### Crystals that contain zinc: computed formation energy and minimum direct gap

We calculated the formation energy and minimum direct gap of 13 crystals that contain zinc. The method was PBE, and the program was VASP. The results are in the table. The mean atomic mass came from the formula alone, not from the calculations.

| crystal | structure | formation energy (eV/atom) | mean atomic mass (u) | minimum direct gap (eV) |
|---|---|---|---|---|
| ZnTl2Br4 | P2_1 | -0.9877 | 113 | 3.6 |
| Sr3Nb2ZnO9 | P-3m1 | -2.7490 | 44 | 3.1 |
| Mg5ZnO6 | R3 | -2.4598 | 24 | 2.8 |
| Zn3Sb2O8 | C2/c | -1.2653 | 44 | 1.4 |
| Zn2BeTeS2 | Imm2 | -0.6406 | 55 | 1.4 |
| K2ZrZnSe4 | F-43m | -0.8373 | 69 | 1.3 |
| MgZn3CdSe5 | R3m | -0.7819 | 73 | 0.9 |
| Mn2ZnCdSe4 | Pm | -0.5197 | 75 | 0.9 |
| Zn2GeP2Cl2 | C2 | -0.3091 | 48 | 0.8 |
| ZnCd5Se6 | R3 | -0.6290 | 92 | 0.6 |
| ZnSiN2 | R3m | -0.4666 | 30 | 0.6 |
| Zn5Te3Se2 | R3m | -0.5358 | 87 | 0.5 |
| Zn3Se2S | Cmcm | -0.5188 | 64 | 0.5 |

We saw a tendency in the table. Where the minimum direct gap was larger, the formation energy was mostly lower. The tendency failed for Zn2GeP2Cl2 and Zn5Te3Se2. Zn2GeP2Cl2 had a larger minimum direct gap (0.8 eV against 0.5 eV). But its formation energy of -0.3091 eV/atom was higher than the -0.5358 eV/atom of Zn5Te3Se2. The formation energy was highest for Zn2GeP2Cl2 (-0.3091 eV/atom) and lowest for Sr3Nb2ZnO9 (-2.7490 eV/atom).